**Computed volume per atom and band gap for crystals that contain phosphorus**

This entry collects 10 crystals that contain phosphorus. For each one I list the volume per atom and band gap, calculated in VASP at the LAK level.

| crystal | structure | volume per atom (Å³) | band gap (eV) |
|---|---|---|---|
| TaPO5 | C2/c | 12.60 | 4.3 |
| Al2InP3 | P3m1 | 22.63 | 2.0 |
| AlB3P4 | P-43m | 14.02 | 1.6 |
| Ga4SbP3 | P6_3mc | 23.14 | 1.1 |
| Ga4SbAs2P | Pm | 24.77 | 0.3 |
| TaP | P-62m | 18.30 | 0.0 |
| VWPC | R3m | 12.29 | 0.0 |
| Ga2PN | P4/mmm | 13.64 | 0.0 |
| SrSbP | P4/nmm | 30.06 | 0.0 |
| CaMgHf2P4 | P4/mmm | 19.66 | 0.0 |

I find no clear relation between the volume per atom and the band gap in this table.